## Summary of net spin moment per atom, surface energy and density of states near the Fermi level for films that contain chromium

The table below lists the net spin moment per atom, surface energy and density of states near the Fermi level of 9 films that contain chromium, as calculated with PBEsol in GPAW.

| crystal | crystal structure | film | net moment per atom (μB) | surface energy (J/m²) | DOS within 0.2 eV of the Fermi level (states/eV per atom) |
|---|---|---|---|---|---|
| CrFeTeSe(11-20) | P3m1 | 3.9 Å | 1.04 | 0.47 | 1.1 |
| Cr2SbTe(11-20) | P-6m2 | 6.0 Å | 1.64 | 1.04 | 0.6 |
| MnCrTe2(10-10) | P-3m1 | 10.6 Å | 1.84 | 0.62 | 0.6 |
| CrFeSb2(10-10) | P-3m1 | 13.6 Å | 0.91 | 1.35 | 0.9 |
| Cr2AlB2(100) | Cmmm | 5.8 Å | 0.42 | 3.65 | 0.5 |
| CrFeAs(100) | P4/nmm | 3.6 Å | 0.95 | 1.80 | 0.7 |
| HfTiCrN3(110) | I4mm | 6.5 Å | 0.43 | 1.36 | 0.3 |
| TaCrC2(10-10) | R-3m | 5.3 Å | 0.06 | 3.10 | 0.5 |
| ZrCrN2(110) | P4/mmm | 6.6 Å | 0.76 | 1.37 | 0.3 |

The largest net spin moment per atom in the table belongs to MnCrTe2(10-10) (1.84 μB). The smallest belongs to TaCrC2(10-10) (0.06 μB). In general, crystals with a larger net spin moment per atom have a lower surface energy, although the relation is not strict. One exception is CrFeAs(100), compared with HfTiCrN3(110). Although the net spin moment per atom of CrFeAs(100) is larger (0.95 μB against 0.43 μB), its surface energy (1.80 J/m²) is higher than that of HfTiCrN3(110) (1.36 J/m²). Separating the 3 crystals that contain tellurium from the rest gives mean net spin moments per atom of 1.51 μB and 0.59 μB, respectively.